Overview of distance to the site's neighbours and substitution energy for fluorine-doped crystals

The table below lists the distance to the site's neighbours and substitution energy of 14 fluorine-doped crystals, all calculated with SevenNet-l3i5 in SevenNet.

```
crystal    crystal structure                     defect  mean distance to neighbours (Å)  substitution energy (eV)
Li2PdP2O7               Imma  F-doped, cell of 24 atoms                            1.809                      0.72
Mg3AlGaO6                R3m  F-doped, cell of 44 atoms                            1.962                      1.48
Ge2N2O                Cmc2_1  F-doped, cell of 30 atoms                            2.006                      0.55
CuO                 P4_2/mmc  F-doped, cell of 32 atoms                            2.078                     -0.73
AlAgO2              P6_3/mmc  F-doped, cell of 32 atoms                            2.119                     -0.46
ZrTiO4                  C2/m  F-doped, cell of 36 atoms                            2.150                     -0.40
TiO                    Pm-3m  F-doped, cell of 24 atoms                            2.165                      0.10
SrCaIr3O8                R3m  F-doped, cell of 26 atoms                            2.187                     -0.76
ZrO2                  P2_1/c  F-doped, cell of 24 atoms                            2.244                      0.41
HfSnO4                  Cmmm  F-doped, cell of 24 atoms                            2.281                      0.15
Ba2NbGaO6             P4/mmm  F-doped, cell of 40 atoms                            2.282                     -1.23
Ba2IrO4               I4/mmm  F-doped, cell of 35 atoms                            2.331                     -1.55
Zr3CN                    R3c  F-doped, cell of 30 atoms                            2.413                     -1.94
La2BiO2               I4/mmm  F-doped, cell of 25 atoms                            2.520                     -0.48
```

- F-doped Mg3AlGaO6 comes out with the highest substitution energy, at 1.48 eV, while F-doped Zr3CN has the lowest substitution energy, at -1.94 eV.
- On the whole, the substitution energy and the distance to the site's neighbours move in opposite directions: a higher substitution energy tends to come with a smaller distance to the site's neighbours.
- The trend breaks for F-doped ZrO2 and F-doped CuO. F-doped ZrO2 has a substitution energy of 0.41 eV and F-doped CuO one of -0.73 eV, yet the distance to the site's neighbours is 2.244 Å for F-doped ZrO2 and 2.078 Å for F-doped CuO, so larger for F-doped ZrO2.
- F-doped HfSnO4 and F-doped AlAgO2 are a further case. With a substitution energy of 0.15 eV against -0.46 eV, F-doped HfSnO4 has the higher substitution energy, and still its distance to the site's neighbours is larger: 2.281 Å for F-doped HfSnO4, 2.119 Å for F-doped AlAgO2.

Defects are treated as neutral throughout, and their energies are for atoms exchanged with the pure elements.